**Crystals of space group I-4m2 that contain phosphorus: band gap, mean nearest-neighbour distance and density**

Below are 7 crystals of space group I-4m2 that contain phosphorus. Their band gap, mean nearest-neighbour distance and density come from calculations with LDA in CP2K 2026.2. The mean atomic mass is not a calculated result. It follows from the formula.

| crystal | mean atomic mass (u) | band gap (eV) | mean nearest-neighbour distance (Å) | density (g/cm³) |
|---|---|---|---|---|
| Al3AsP2 | 36 | 1.4 | 2.371 | 2.9 |
| Ga3AsP2 | 58 | 1.2 | 2.361 | 4.7 |
| Al2GaSb2P | 66 | 0.4 | 2.508 | 4.4 |
| In3AsP2 | 80 | 0.2 | 2.549 | 5.2 |
| In2BSb2P | 86 | 0.0 | 2.441 | 5.7 |
| In5As4P | 90 | 0.0 | 2.595 | 5.5 |
| GaIn2Bi2P | 125 | 0.0 | 2.644 | 6.8 |

We can follow one element down its group: Al3AsP2 1.4 eV, Ga3AsP2 1.2 eV, In3AsP2 0.2 eV. The band gap drops from each crystal to the next. Crystals with a larger band gap mostly have a lower mean atomic mass. This is a trend, not a strict rule. Taking only the 4 crystals that contain indium, the mean band gap is 0.1 eV. Taking all the others, it is 1.0 eV.